Using VASP with r2SCAN, we calculated the volume per atom and density for 9 crystals that contain indium. The table shows what came out. Unlike the other columns, the mean atomic mass is not calculated here but taken from the formula.

```
crystal       structure  mean atomic mass (u)  volume per atom (Å³)  density (g/cm³)
ScAlInN3           Imm2                    38                10.876             5.82
InBP2             P-4m2                    47                17.834             4.37
YSc2In2N5          Immm                    48                12.625             6.29
In2AsP            P2_13                    84                24.813             5.61
Al3Ga2InSb6          P1                    89                30.167             4.89
In2Se3             R-3c                    93                25.882             5.99
In3AgSb2Se2       P-4m2                   107                31.606             5.61
In2Sb2Te3Se3       Imm2                   109                28.485             6.37
InPb4Te5         I4/mmm                   158                34.105             7.70
```

Crystals with a higher mean atomic mass mostly have a larger volume per atom as well. YSc2In2N5 and InBP2 go against this. Although YSc2In2N5 has the higher mean atomic mass of the two, 48 u against 47 u, its volume per atom is smaller, 12.625 Å³ against 17.834 Å³. Calculations of this kind do not show whether all of these crystals can actually be made, and some of them exist only on paper.